The band gaps of crystals that contain strontium

Calculations with PBEsol in FLEUR supplied the band gaps for the 8 crystals that contain strontium listed here. All structures entered the calculations already relaxed, the relaxation having been done with r2SCAN. The mean atomic mass in the table is not a result of the calculations. It follows directly from the chemical formula.

```
crystal,mean atomic mass (u),band gap (eV)
Sr2HfTiO6 (I4/m),50,2.68
BaSrHf2O6 (P4/mmm),68,3.63
SrGa2Ag3 (P6/mmm),92,0.00
Sr2HfSnO6 (I4/m),57,4.09
NaSrSb (half-Heusler),77,1.47
SrSiO3 (cubic perovskite),33,2.90
Sr2TiFeO6 (Fm-3m),37,0.00
SrGe2PbO6 (Fm-3m),54,0.00
```

For the 3 members of the table that contain hafnium, the mean band gap comes to 3.47 eV. The other crystals reach a mean of 0.87 eV. No consistent connection between band gap and mean atomic mass can be read from these values.